**Results for crystals of four elements: mean nearest-neighbour distance and effective hole mass**

The mean nearest-neighbour distance and effective hole mass of 11 crystals of four elements were computed at the rev-vdW-DF2 level with VASP. The table below collects the results.

```
crystal            mean nearest-neighbour distance (Å)  hole mass (mₑ)
Bi4Se3SCl4 (Pm)                                 2.8175             2.4
YAlBN3 (P3m1)                                   1.8461             2.3
WMo3Te5Se3 (Pm)                                 2.6226             1.7
WMoTeS3 (Pm)                                    2.4601             1.0
HfPt2SnS8 (P2/m)                                2.4433             0.7
In2Sb2SeS (Pm)                                  2.6737             0.6
AlB4P2N3 (Cm)                                   1.5756             0.5
Ge7SnSe6S2 (Pm)                                 2.5531             0.5
ZrPtSnSe6 (R3)                                  2.5878             0.4
Y2GaBN4 (Pmm2)                                  1.8332             0.3
GeSnBi4Te8 (C2/m)                               3.0696             0.1
```

Comparing mean nearest-neighbour distance with effective hole mass for these crystals gave no clear tendency in either direction.

Calculations of this kind did not show whether all of these crystals can be made, and some exist only on paper.